# Point defects in crystals that contain strontium, with calculated distance to the site's neighbours and substitution energy

Values of distance to the site's neighbours and substitution energy for 8 point defects in crystals that contain strontium. They were calculated in UPET 0.3.1 with PET-OMat-S.

```
crystal    crystal structure                      defect  mean distance to neighbours (Å)  substitution energy (eV)
NaSrAs                 P-62m  Se-doped, cell of 27 atoms                             3.14                     -0.98
SrTi2PbO6               P4mm  Sc-doped, cell of 40 atoms                             2.69                     -0.20
SrAl2Si2               P-3m1  Cd-doped, cell of 30 atoms                             2.69                      0.61
SrMgCuSb2               P3m1  Ge-doped, cell of 30 atoms                             2.62                      0.94
Sr4SnO6                 R-3c  Ga-doped, cell of 44 atoms                             2.10                      0.75
SrMgF4                Cmc2_1  Li-doped, cell of 24 atoms                             2.07                      5.13
SrCuO2                P4/mmm  Te-doped, cell of 32 atoms                             2.06                      0.04
Sr2TaAlO6               C2/m  Si-doped, cell of 40 atoms                             1.84                      2.09
```

For distance to the site's neighbours, the top value is 3.14 Å, for Se-doped NaSrAs. The bottom value is 1.84 Å, for Si-doped Sr2TaAlO6. Distance to the site's neighbours and substitution energy tend to move in opposite directions. Where the distance to the site's neighbours is larger, the substitution energy is mostly lower. An example that breaks the trend is Ge-doped SrMgCuSb2, whose distance to the site's neighbours of 2.62 Å is larger than the 2.06 Å of Te-doped SrCuO2, but whose substitution energy of 0.94 eV is higher than the 0.04 eV of Te-doped SrCuO2. Crystals that contain oxygen number 4. On average their distance to the site's neighbours is 2.17 Å. For the remaining crystals it is 2.63 Å.

All defects are neutral. Energies refer to exchange of atoms with the pure elements.